Every value in the table below is a calculated one: SevenNet 0.13.0 was used with SevenNet-0 to obtain the Young's modulus, volume per atom, bulk modulus and formation energy of 9 crystals that contain oxygen.

| crystal | Young's modulus (GPa) | volume per atom (Å³) | bulk modulus (GPa) | formation energy (eV/atom) |
|---|---|---|---|---|
| ThZr2O6 (C2/m) | 135 | 15.071 | 124.9 | -3.5143 |
| Sr2HfTiO6 (Amm2) | 185 | 13.454 | 130.9 | -3.2836 |
| Ba2NbBiO6 (P4/mmm) | 130 | 16.346 | 109.2 | -2.3556 |
| Na2CuSi2O6 (P2_1/c) | 52 | 13.464 | 39.7 | -2.1563 |
| Na6Li2HfO6 (P1) | 86 | 12.496 | 61.5 | -1.8835 |
| TiIrO4 (Cmmm) | 187 | 10.957 | 221.4 | -1.8596 |
| Zn2Ga2CdGeO8 (Cm) | 100 | 11.683 | 147.7 | -1.5260 |
| TiIr3O8 (P2/m) | 186 | 11.011 | 241.4 | -1.3259 |
| Li2Pd4BiAsO8 (P4mm) | 54 | 13.280 | 55.9 | -1.0256 |

If you sort the table by formation energy, you will find that a higher formation energy generally means a smaller volume per atom. Li2Pd4BiAsO8 and TiIrO4 are an example that does not fit. Although the formation energy of Li2Pd4BiAsO8 is higher (-1.0256 eV/atom, versus -1.8596 eV/atom for TiIrO4), its volume per atom is larger (13.280 Å³, versus 10.957 Å³). The mean volume per atom is 11.807 Å³ for the 3 crystals that contain titanium and 13.723 Å³ for all other crystals in the table.